**Table of electron–phonon coupling constant, transverse speed of sound and lattice parameter a for crystals of space group Pm-3**

I calculated electron–phonon coupling constant, transverse speed of sound and lattice parameter a for 6 crystals of space group Pm-3 with PBEsol, using the unnamed plane-wave code. The results are collected in the table below.

| crystal | electron–phonon coupling λ | transverse speed of sound (km/s) | a (Å) |
|---|---|---|---|
| TaW7 | 0.3 | 2.57 | 5.058 |
| IrMo7 | 0.7 | 3.29 | 4.965 |
| CuPtMo6 | 0.5 | 3.10 | 4.911 |
| AgPtMo6 | 0.7 | 2.66 | 4.969 |
| IrW7 | 0.7 | 2.78 | 4.998 |
| Ta7Ir | 0.7 | 2.32 | 5.175 |

Of all the crystals, IrMo7 has the highest transverse speed of sound, at 3.29 km/s, and Ta7Ir has the lowest, at 2.32 km/s. In most cases a higher transverse speed of sound goes along with a smaller lattice parameter a. An exception is IrMo7: its transverse speed of sound (3.29 km/s) is higher than that of CuPtMo6 (3.10 km/s), yet its lattice parameter a (4.965 Å) is larger than that of CuPtMo6 (4.911 Å). I separated the 3 crystals that contain molybdenum from the rest. Their mean transverse speed of sound is 3.02 km/s, that of the rest 2.56 km/s.